Calculated formation energy, net spin moment per atom outside the frozen 4f shells and band gap on the k-point mesh of crystals of space group Pmc2_1 that contain oxygen

Calculated values of the formation energy, net spin moment per atom outside the frozen 4f shells and band gap on the k-point mesh are given below for 7 crystals of space group Pmc2_1 that contain oxygen. They were obtained with PBE+U, using VASP 6.6.1. A gap below 0.1 eV counts as zero. No calculation enters the mean atomic mass, which is fixed by the formula of each crystal.

| crystal | formation energy (eV/atom) | net moment per atom, without frozen 4f (μB) | mean atomic mass (u) | gap on the k-point mesh (eV) |
|---|---|---|---|---|
| NdTbCo2O6 | -2.601 | 0.400 | 52 | 0.00 |
| CaErMn2O5 | -2.772 | 0.001 | 44 | 0.00 |
| CaTmMn2O6 | -2.807 | 0.700 | 41 | 0.00 |
| LaDyFe2O6 | -2.875 | 0.000 | 51 | 2.82 |
| DyYFe2O6 | -2.896 | 0.000 | 46 | 2.90 |
| ErYFe2O6 | -2.900 | 0.000 | 46 | 2.91 |
| SmDyV2O6 | -3.280 | 0.000 | 51 | 1.91 |

A tendency is seen for the net spin moment per atom outside the frozen 4f shells to decrease as the band gap on the k-point mesh increases: crystals with a larger band gap on the k-point mesh mostly show a smaller net spin moment per atom outside the frozen 4f shells. A mean band gap on the k-point mesh of 2.88 eV is obtained for the 3 crystals that contain iron, as compared with 0.48 eV for the others.